We calculated the effective electron masses of 16 crystals of two elements with PBE in GPAW 26.7.0. The results are collected in the table below. The crystal structures were relaxed beforehand with a different method, PBEsol. The column with the mean atomic mass was not calculated. It is obtained from the formula of each crystal.

| crystal | electron mass (mₑ) | mean atomic mass (u) |
|---|---|---|
| LiH (rock salt) | 0.3 | 3.97 |
| SiO2 (P3_121) | 0.5 | 20.03 |
| SiO2 (P6_222) | 0.5 | 20.03 |
| SiO2 (P4_12_12) | 0.7 | 20.03 |
| LiCl (rock salt) | 0.5 | 21.20 |
| TiO2 (P3_121) | 1.2 | 26.62 |
| TiO2 (P2_1/c) | 1.9 | 26.62 |
| AlP (zinc blende) | 0.3 | 28.98 |
| GeO2 (Ima2) | 0.6 | 34.88 |
| CdF2 (fluorite) | 0.4 | 50.14 |
| SnO2 (rutile) | 0.2 | 50.24 |
| BeTe (zinc blende) | 0.3 | 68.31 |
| HfO2 (P4_2/nmc) | 0.8 | 70.16 |
| HfO2 (P2_1/c) | 1.3 | 70.16 |
| PbF2 (P4_12_12) | 0.7 | 81.73 |
| PbTe (rock salt) | 0.1 | 167.40 |

Among these crystals, the effective electron mass ranges from 0.1 mₑ for PbTe to 1.9 mₑ for TiO2 (P2_1/c). In this table, the mean atomic mass and the effective electron mass show no clear relation. If we take the 9 crystals that contain oxygen, their average effective electron mass is 0.9 mₑ. The remaining crystals average 0.4 mₑ.